# Formation energy and minimum optical phonon frequency across crystals that contain hydrogen

Each row is one of 12 crystals that contain hydrogen. The columns give formation energy and minimum optical phonon frequency. Every value was calculated with PET-OMat-S, using UPET.

| crystal | formation energy (eV/atom) | min. optical phonon at Γ (cm⁻¹) |
|---|---|---|
| Na6HS2Cl (C2) | −0.9503 | −64 |
| Na2AsH2Cl (Pm) | −0.6304 | −1971 |
| SrH2 (fluorite) | −0.5471 | 609 |
| NaAgH2S2 (Pccm) | −0.3979 | −26 |
| TiNbH4 (R-3m) | −0.3824 | 162 |
| Cs3NaH4 (Pmmm) | −0.1145 | −325 |
| Na5Sb5P6H2 (Cm) | −0.0746 | 44 |
| Sc2GaH9 (P-3m1) | −0.0145 | −470 |
| VHI (P6_3/mmc) | 0.0748 | −66 |
| NbSnH4 (R-3m) | 0.1536 | −65 |
| Ni4HCl (P2/m) | 0.1566 | 52 |
| TiCuPbH6 (F-43m) | 0.2263 | 91 |

At the top of the formation energy range is TiCuPbH6, with 0.2263 eV/atom. At the bottom is Na6HS2Cl, with −0.9503 eV/atom. In this set, the minimum optical phonon frequency does not follow the formation energy in any clear way. Mean formation energy: −0.4335 eV/atom for the 5 crystals that contain sodium, −0.0475 eV/atom for all others. Read negative phonon frequencies in the table as imaginary frequencies. Their presence means that the structure is not stable in this form.